Oxygen vacancies in crystals that contain oxygen: gap between filled and empty levels and defect formation energy

Using r2SCAN in VASP, the gap between filled and empty levels and defect formation energy were calculated for 11 oxygen vacancies in crystals that contain oxygen, and the results are tabulated below.

| crystal | crystal structure | defect | gap between filled and empty levels (eV) | defect formation energy (eV) |
|---|---|---|---|---|
| BaPbO3 | Imma | O vacancy (4-fold site), cell of 29 atoms | 0.0 | 1.855 |
| CdSnO3 | R32 | O vacancy (4-fold site), cell of 29 atoms | 0.2 | 3.818 |
| Ca3GeO | Imma | O vacancy, cell of 29 atoms | 0.5 | 7.372 |
| ZnCdO2 | P3m1 | O vacancy (next to 3 Cd and 1 Zn), cell of 35 atoms | 1.2 | 2.261 |
| Ta2O5 | Pbam | O vacancy (site 3 of 3), cell of 27 atoms | 1.4 | 6.529 |
| YTaSi2O8 | I-4m2 | O vacancy (site 1 of 2), cell of 35 atoms | 1.8 | 5.691 |
| Mg5ZnO6 | P-6m2 | O vacancy (site 4 of 4), cell of 35 atoms | 2.8 | 5.079 |
| Al2Ga2GeO8 | C2/m | O vacancy (next to 2 Al and 1 Ge), cell of 38 atoms | 2.8 | 5.703 |
| ScInSi2O7 | C2 | O vacancy (site 3 of 4), cell of 32 atoms | 3.6 | 5.705 |
| SnSiO4 | C222_1 | O vacancy (site 2 of 2), cell of 23 atoms | 3.7 | 3.723 |
| CsP2H5O8 | P-1 | O vacancy (site 8 of 8), cell of 31 atoms | 6.7 | 3.216 |

The largest gap between filled and empty levels belongs to the O vacancy in CsP2H5O8 and the smallest gap between filled and empty levels to the O vacancy in BaPbO3. In this table the gap between filled and empty levels and the defect formation energy show no clear relation.

The defects are neutral, and their energies are for atoms exchanged with the pure elements.